# Calculated density, density of states near the Fermi level and volume per atom of crystals of space group Pnnm

Unnamed-code calculations at the r2SCAN level gave the density, density of states near the Fermi level and volume per atom of 7 crystals of space group Pnnm shown in the table.

| crystal | density (g/cm³) | DOS within 0.2 eV of the Fermi level (states/eV per atom) | volume per atom (Å³) |
|---|---|---|---|
| PtSi2 | 8.702 | 0.311 | 16.0 |
| Hf2CN | 13.158 | 0.273 | 12.1 |
| Zr2CN | 6.882 | 0.314 | 12.6 |
| Ge2Sn | 6.240 | 0.351 | 23.4 |
| PtGe2 | 10.646 | 0.349 | 17.7 |
| NiSe2 | 6.712 | 0.595 | 17.9 |
| PtSn2 | 10.279 | 0.477 | 23.3 |

The largest volume per atom in the table is that of Ge2Sn, 23.4 Å³, and the smallest is that of Hf2CN, 12.1 Å³. There is a tendency for the volume per atom to be larger in crystals whose density of states near the Fermi level is higher. This does not hold for NiSe2 and Ge2Sn: NiSe2 has the higher density of states near the Fermi level of the two, 0.595 states/eV per atom compared with 0.351 states/eV per atom, while its volume per atom of 17.9 Å³ is smaller than the 23.4 Å³ of Ge2Sn.